# Crystals of space group Cmm2 that contain oxygen: calculated minimum direct gaps

The table below lists the minimum direct gaps of 15 crystals of space group Cmm2 that contain oxygen, calculated with r2SCAN in VASP. The values of the mean atomic mass derive from the formula of each crystal, not from the calculations.

```
crystal,minimum direct gap (eV),mean atomic mass (u)
Hf2TaIrO8,1.3,72
Hf2NbIrO8,1.0,64
TaVIr2O8,0.5,62
Hf2VIrO8,0.3,61
Sr2Ca2As2O,1.7,60
ZnSn2O3,1.8,58
NbVIr2O8,0.5,55
MgSn2O3,1.8,52
HfGeSn2O8,2.6,51
Hf2SiGeO8,3.5,49
ZrGeSn2O8,2.6,44
Mg2TaSb3O12,2.6,44
TiGeSn2O8,2.6,40
SiGeSn2O8,2.3,39
Si2GeSnO8,3.3,31
```

Crystals with a higher mean atomic mass tend to have a smaller minimum direct gap. An exception is Hf2SiGeO8: its mean atomic mass (49 u) is higher than that of SiGeSn2O8 (39 u), yet its minimum direct gap (3.5 eV) is larger than that of SiGeSn2O8 (2.3 eV). A similar mean atomic mass does not imply a similar minimum direct gap, as Hf2VIrO8 (61 u, 0.3 eV) and Sr2Ca2As2O (60 u, 1.7 eV) show. Among the crystals considered, Hf2SiGeO8 has the largest minimum direct gap (3.5 eV) and Hf2VIrO8 the smallest (0.3 eV). Separating the 3 crystals that contain vanadium from the others gives mean values of the minimum direct gap of 0.4 eV and 2.3 eV, respectively.